# The Fermi velocity, formation energy and density of states near the Fermi level of crystals that contain selenium from calculation

We start with 7 crystals that contain selenium. Their Fermi velocity, formation energy and density of states near the Fermi level were calculated with rVV10 in the unnamed plane-wave code, and the table shows the results. Do not mistake the mean atomic mass for a computed property, because it comes straight from the formula of each crystal.

<table>
<tr><th>crystal</th><th>structure</th><th>mean Fermi velocity (×10⁵ m/s)</th><th>formation energy (eV/atom)</th><th>DOS within 0.2 eV of the Fermi level (states/eV per atom)</th><th>mean atomic mass (u)</th></tr>
<tr><td>TiSe2</td><td>P-3m1</td><td>3.5</td><td>−1.084</td><td>0.30</td><td>68.60</td></tr>
<tr><td>TiSe2</td><td>R-3m</td><td>3.5</td><td>−1.070</td><td>0.31</td><td>68.60</td></tr>
<tr><td>ZrSe2</td><td>fluorite</td><td>2.6</td><td>−1.002</td><td>0.65</td><td>83.06</td></tr>
<tr><td>VSe2</td><td>P-3m1</td><td>2.8</td><td>−0.636</td><td>0.53</td><td>69.63</td></tr>
<tr><td>CdSnSe2</td><td>P4mm</td><td>4.6</td><td>−0.251</td><td>0.20</td><td>97.27</td></tr>
<tr><td>ZnGeSe2</td><td>P4mm</td><td>5.4</td><td>−0.094</td><td>0.25</td><td>73.99</td></tr>
<tr><td>Se2C</td><td>CdI2 type</td><td>5.3</td><td>1.398</td><td>0.69</td><td>56.65</td></tr>
</table>

ZnGeSe2 stands out with the highest Fermi velocity in the table (5.4 ×10⁵ m/s), while the lowest Fermi velocity belongs to ZrSe2 (2.6 ×10⁵ m/s). As a rule, though not without exceptions, the crystals whose Fermi velocity is higher also have a higher formation energy. Look at TiSe2 (P-3m1) and ZrSe2 to see that the rule is not strict: TiSe2 (P-3m1) has a higher Fermi velocity (3.5 ×10⁵ m/s against 2.6 ×10⁵ m/s), but a lower formation energy (−1.084 eV/atom against −1.002 eV/atom).